Using GPAW 26.7.0 with WC, we calculated the band gaps for 13 crystals of space group Cm. The table shows what came out. The geometries were not relaxed in this step, but earlier with PBE. The column with the mean atomic mass needs no calculation, since the formula fixes it.

```
crystal       band gap (eV)  mean atomic mass (u)
SiGeN2O                 3.4                    29
Si2Ge2SN4O              3.3                    31
Al3InO6                 2.8                    29
Al2WSnO8                2.0                    40
Si4SnC5                 1.0                    29
VMn2BiO7                0.6                    44
HfTi2VO8                0.5                    38
GaB4P5                  0.4                    27
Al3GaB2As4P2            0.3                    44
Si7Ge4Sn3               0.2                    60
Si3GeC6                 0.0                    23
TaNb2C3                 0.0                    67
Al4B4P7N                0.0                    24
```

Averaged over the 6 crystals that contain oxygen, the band gap is 2.1 eV. For the rest it is 0.3 eV. Knowing the band gap of a crystal here tells us little about its mean atomic mass.